Calculations with r2SCAN in the unnamed code provide the substitution energy, maximum gap near the Fermi level and distance to the site's neighbours of 8 germanium-doped crystals, which are given in the table below.

```
crystal,crystal structure,defect,substitution energy (eV),max. gap near the Fermi level (eV),mean distance to neighbours (Å)
BP,I-4m2,"Ge-doped, +1.5% biaxial strain in the (001) plane, cell of 32 atoms",2.862,0.961,2.2313
Na4HgP2,R-3m,"Ge-doped, cell of 28 atoms",1.743,0.625,2.4834
CdAg2SiS4,Pmn2_1,"Ge-doped, cell of 32 atoms",1.061,1.403,2.2275
In2O3,R-3c,"Ge-doped, cell of 40 atoms",1.332,1.604,1.9670
BeSnAs2,I-42d,"Ge-doped, cell of 32 atoms",0.190,0.881,2.4765
BaTiO3,P4mm,"Ge-doped, cell of 30 atoms",9.409,1.417,2.4123
SiC,R3m,"Ge-doped, cell of 70 atoms",1.385,2.352,1.9599
HfSnO4,P-42_1m,"Ge-doped, cell of 24 atoms",6.206,2.843,1.9377
```

Ge-doped Na4HgP2 shows the largest distance to the site's neighbours in the table (2.4834 Å), while the smallest belongs to Ge-doped HfSnO4 (1.9377 Å). In general, a larger distance to the site's neighbours goes together with a smaller maximum gap near the Fermi level. Compare Ge-doped BaTiO3 with Ge-doped BP. The distance to the site's neighbours is larger for Ge-doped BaTiO3 (2.4123 Å, against 2.2313 Å), while the maximum gap near the Fermi level of Ge-doped BaTiO3 is larger (1.417 eV, against 0.961 eV). The energies listed are for neutral defects, where atoms are exchanged with the pure elements.